# A table of mean nearest-neighbour distance, minimum direct gap and formation energy for crystals that contain hydrogen

The table below lists the mean nearest-neighbour distance, minimum direct gap and formation energy of 6 crystals that contain hydrogen, all calculated with rev-vdW-DF2 in Quantum ESPRESSO.

| crystal | structure | mean nearest-neighbour distance (Å) | minimum direct gap (eV) | formation energy (eV/atom) |
|---|---|---|---|---|
| SnH4N2F2 | C2/m | 1.32 | 3.1 | −1.03 |
| GeH2 | P2_12_12_1 | 1.66 | 1.5 | 0.36 |
| Si3H | P-3m1 | 1.93 | 1.4 | 0.04 |
| MoSiH4N2 | Amm2 | 1.64 | 1.7 | 0.06 |
| HS | P4_12_12 | 1.37 | 3.4 | −0.12 |
| SrPbH4 | P4/nmm | 2.23 | 0.8 | −0.16 |

Of all the crystals in the table, HS has the largest minimum direct gap at 3.4 eV, while SrPbH4 has the smallest minimum direct gap at 0.8 eV. On the whole, crystals with a larger minimum direct gap have a smaller mean nearest-neighbour distance, though not every pair follows this. Not every crystal fits, though. HS has a larger minimum direct gap than SnH4N2F2 (3.4 eV against 3.1 eV), yet a larger mean nearest-neighbour distance (1.37 Å against 1.32 Å).